# Ionisation energy, minimum direct gap and electron affinity for a set of films with (110) faces

All entries are calculated values: the ionisation energy, minimum direct gap and electron affinity of 7 films with (110) faces, computed with HSE06 using VASP 6.6.1. All values refer to crystal structures that had been relaxed with r2SCAN in an earlier step.

```
crystal         crystal structure    film  ionisation energy (eV)  minimum direct gap (eV)  electron affinity (eV)
CsCl(110)               CsCl type   5.6 Å                     6.4                    5.379                    0.98
Cs2PtH3F3(110)               Fmm2   9.3 Å                     6.3                    3.924                    2.42
TiO2(110)                I4_1/amd   4.0 Å                     7.0                    3.443                    3.58
InSb(110)             zinc blende   7.0 Å                     5.0                    1.411                    4.16
In2SbAs(110)                I-42d   8.9 Å                     5.1                    1.362                    3.72
CdPb4Te5(110)                I4/m  21.2 Å                     4.8                    1.305                    3.85
AlAs(110)             zinc blende   6.0 Å                     5.8                    1.208                    4.82
```

The largest electron affinity in the table belongs to AlAs(110) (4.82 eV), the smallest electron affinity to CsCl(110) (0.98 eV). A larger electron affinity is, for most entries, accompanied by a smaller minimum direct gap. The trend does not hold for InSb(110) and In2SbAs(110). Although the electron affinity of InSb(110), 4.16 eV, is larger than that of In2SbAs(110), 3.72 eV, the minimum direct gap of InSb(110) (1.411 eV) is larger than that of In2SbAs(110) (1.362 eV).